# Calculated values of minimum direct gaps for crystals of space group P-31m that contain oxygen

For 9 crystals of space group P-31m that contain oxygen, we calculated the minimum direct gaps with HSE06@PBE, using GPAW. The results are given below. Structural relaxation had been carried out with PBEsol before the present calculations. The mean atomic mass is not a calculated result but follows directly from the chemical formula.

| crystal | mean atomic mass (u) | minimum direct gap (eV) |
|---|---|---|
| CaAs2O6 | 31.8 | 5.7 |
| SrCaSb4O12 | 44.8 | 4.8 |
| SrPbSb4O12 | 54.1 | 4.1 |
| Nb2PbO6 | 54.3 | 3.9 |
| In2MoO6 | 46.8 | 3.9 |
| PbAs2O6 | 50.3 | 3.8 |
| HgAs2O6 | 49.6 | 3.3 |
| GeSb2O6 | 45.8 | 3.0 |
| Al5GaAg6O12 | 43.5 | 2.8 |

The mean atomic mass and the minimum direct gap show no clear relation in this set. The largest minimum direct gap in the set belongs to CaAs2O6, at 5.7 eV, while Al5GaAg6O12 has the smallest minimum direct gap, at 2.8 eV.